Calculated maximum zone-centre phonon frequency without LO shift, formation energy and band gap for crystals of four elements

Here are 6 crystals of four elements with their maximum zone-centre phonon frequency without LO shift, formation energy and band gap. The values come from PBE calculations run in VASP. The values for mean atomic mass follow from the formula alone and weren't calculated.

| crystal | structure | mean atomic mass (u) | max. phonon at Γ, no LO shift (cm⁻¹) | formation energy (eV/atom) | band gap (eV) |
|---|---|---|---|---|---|
| ZnCdSn2Sb4 | I-4 | 112.8 | 174.4 | -0.05 | 0.00 |
| ZnHg2SeS2 | P3m1 | 101.6 | 272.6 | -0.31 | 0.00 |
| ZnSnAsP | Cc | 72.5 | 317.2 | -0.19 | 0.21 |
| AlGaCu2Se4 | P-3m1 | 67.5 | 357.9 | -0.36 | 0.43 |
| AlBPN | P3m1 | 20.7 | 826.9 | -0.76 | 1.30 |
| LaY3B4O12 | R32 | 32.0 | 1230.1 | -3.11 | 4.09 |

Going up in band gap, the maximum zone-centre phonon frequency without LO shift mostly goes up as well: a larger band gap tends to come with a higher maximum zone-centre phonon frequency without LO shift. Split the table by whether the crystals contain zinc: the 3 that do average 0.07 eV in band gap, the others 1.94 eV.

As a rule, measured band gaps are larger than those calculated with PBE.